## Results for crystals that contain oxygen: elastic constant C13, bulk modulus, Poisson's ratio and elastic constant C33

The table below lists the elastic constant C13, bulk modulus, Poisson's ratio and elastic constant C33 of 8 crystals that contain oxygen, all calculated with MACE-MPA-0 in MACE 0.3.16.

```
crystal    structure  C13 (GPa)  bulk modulus (GPa)  Poisson's ratio  C33 (GPa)
NaLaSn2O6     P4/mmm         99              153.33             0.29        270
ScRuBi2O6         R3         65               96.14             0.31         99
MgCdO2         P-4m2         86               96.27             0.36        122
Y3AlO6            R3         92              150.54             0.30        194
Al2CO          I-42d        112              155.08             0.27        280
Zn3HgO4         P3m1         81              107.79             0.41        194
AlInO3      P6_3/mmc        122              178.88             0.29        300
KLaZr2O6      P4/mmm        100              164.01             0.29        334
```

At the top end of the Poisson's ratio values sits Zn3HgO4 with 0.41. At the bottom end is Al2CO with 0.27. On the whole, the elastic constant C13 falls as the Poisson's ratio rises. One departure concerns MgCdO2 and ScRuBi2O6. With 0.36, MgCdO2 has a higher Poisson's ratio than ScRuBi2O6 with 0.31, but its elastic constant C13 is higher: 86 GPa compared with 65 GPa. Splitting the table, we find a mean Poisson's ratio of 0.29 for the 3 crystals that contain aluminium and of 0.33 for all others.